**Zinc vacancies, with calculated outward shift of the neighbours and maximum shift of a host atom**

For 10 zinc vacancies, the outward shift of the neighbours and maximum shift of a host atom were calculated with Stillinger-Weber in LAMMPS 22 Jul 2025 and collected in the table below.

```
crystal    crystal structure                                                                  defect  mean outward shift of neighbours (Å)  max. shift of a host atom (Å)
Zn5Se2S3                 R3m                              Zn vacancy (site 4 of 5), cell of 29 atoms                                  0.06                            0.1
ZnSe             zinc blende                                            Zn vacancy, cell of 31 atoms                                 -0.37                            0.4
Zn3Cd2S5                 R3m                              Zn vacancy (site 1 of 3), cell of 29 atoms                                 -0.33                            0.3
Zn2CdSe3              P6_3mc                              Zn vacancy (site 2 of 2), cell of 47 atoms                                 -0.36                            0.4
Zn2SeS                 P-4m2   Zn vacancy, −0.8% biaxial strain in the (001) plane, cell of 31 atoms                                 -0.27                            0.4
ZnS                 wurtzite  Zn vacancy, −0.5% biaxial strain in the (0001) plane, cell of 35 atoms                                 -0.32                            0.3
Zn3Te2Se               I-4m2                    Zn vacancy (next to 2 Se and 2 Te), cell of 29 atoms                                 -0.09                            0.4
Zn4CdSeS4                R3m                              Zn vacancy (site 1 of 4), cell of 29 atoms                                  0.07                            0.1
ZnHg2Te3                  Cm                              Zn vacancy (site 2 of 2), cell of 23 atoms                                 -0.43                            0.5
Zn3CdHgS5                R3m                              Zn vacancy (site 1 of 3), cell of 29 atoms                                 -0.33                            0.4
```

No crystal in the table exceeded the Zn vacancy in Zn4CdSeS4 in outward shift of the neighbours, which came to 0.07 Å, and none fell below the Zn vacancy in ZnHg2Te3, at -0.43 Å. A larger outward shift of the neighbours mostly went together with a smaller maximum shift of a host atom. The tendency did not hold for the Zn vacancy in Zn3Te2Se and the Zn vacancy in Zn3Cd2S5. With a larger outward shift of the neighbours (-0.09 Å against -0.33 Å), the Zn vacancy in Zn3Te2Se nevertheless had the larger maximum shift of a host atom of the two (0.4 Å against 0.3 Å). Averaged over the 6 crystals that contain selenium, the outward shift of the neighbours was -0.16 Å, and over the rest -0.35 Å.